# Formation energy and density: results for crystals of space group I4/mmm that contain copper

The table below lists formation energy and density for 12 crystals of space group I4/mmm that contain copper, calculated with r2SCAN in GPAW 26.7.0. Mean atomic mass comes directly from the chemical formula, not from the calculations.

| crystal | formation energy (eV/atom) | density (g/cm³) | mean atomic mass (u) |
|---|---|---|---|
| Cu2Pt | -0.13 | 13.828 | 107.39 |
| BaCu2Se2 | -1.02 | 6.481 | 84.47 |
| BaCu2As2 | -0.61 | 6.564 | 82.85 |
| CdCu2 | 0.04 | 9.266 | 79.83 |
| LiCu2Sb2 | -0.10 | 6.006 | 75.51 |
| TiGa5Cu2 | -0.19 | 7.545 | 65.45 |
| CeCu2Si2 | -0.60 | 6.617 | 64.68 |
| V7Cu | 0.04 | 6.588 | 52.52 |
| LuAl8Cu4 | -0.32 | 5.553 | 49.62 |
| Sr2CuO4 | -1.99 | 5.494 | 43.25 |
| YAl8Cu4 | -0.34 | 4.749 | 43.00 |
| CuF | -1.00 | 5.857 | 41.27 |

In most pairs of crystals, the one with the higher density also has the higher mean atomic mass. An exception: TiGa5Cu2 has a density of 7.545 g/cm³ against 6.481 g/cm³ for BaCu2Se2, so the higher value, but a mean atomic mass of 65.45 u against 84.47 u, which is lower. BaCu2Se2 is less dense than TiGa5Cu2 despite its heavier atoms. Each atom of BaCu2Se2 occupies 21.64 Å³, compared with 14.40 Å³ for TiGa5Cu2, and that accounts for the difference. Another exception: V7Cu has a higher density than LiCu2Sb2 (6.588 g/cm³ versus 6.006 g/cm³), while its mean atomic mass is lower (52.52 u versus 75.51 u). With a volume per atom of 20.88 Å³ against 13.24 Å³, the atoms of LiCu2Sb2 take up more room than those of V7Cu. This more than compensates for their higher mass and makes LiCu2Sb2 the less dense crystal. Cu2Pt has the highest density, 13.828 g/cm³, and YAl8Cu4 the lowest, 4.749 g/cm³. For BaCu2As2 and V7Cu, density is nearly equal at 6.564 g/cm³ and 6.588 g/cm³, while mean atomic mass differs clearly, 82.85 u against 52.52 u.